We used VASP 6.6.1 with r2SCAN to calculate the minimum direct gaps of 13 crystals that contain sulfur. The table shows the values. The crystal structures had been relaxed beforehand with PBE+D3(BJ). Mean atomic masses are taken from the formulas, not from the calculations.

| crystal | structure | minimum direct gap (eV) | mean atomic mass (u) |
|---|---|---|---|
| AlPS4 | P-42c | 3.19 | 31.03 |
| CaBiS2F | P4/nmm | 1.01 | 66.44 |
| LaBiS2O | P4/nmm | 1.10 | 85.60 |
| WTeS | R3m | 1.77 | 114.50 |
| ZrTiS4 | P-3m1 | 0.49 | 44.56 |
| W2TeS3 | P3m1 | 1.17 | 98.58 |
| Mo4Se3S5 | P3m1 | 0.91 | 65.08 |
| ZnSnS3 | R-3 | 1.76 | 56.05 |
| ZrPbS2F2 | P4mm | 1.99 | 66.76 |
| ZrSnSe3S | Cm | 0.89 | 79.82 |
| SrBiS2F | P4/nmm | 1.07 | 75.94 |
| BaBiS2F | P4/nmm | 1.16 | 85.89 |
| CuSbS2 | Pnma | 1.21 | 62.36 |

The minimum direct gap is largest for AlPS4 and smallest for ZrTiS4. The mean atomic mass and the minimum direct gap show no clear relation in this table. In the series CaBiS2F 1.01 eV, SrBiS2F 1.07 eV, BaBiS2F 1.16 eV, the minimum direct gap increases at every step.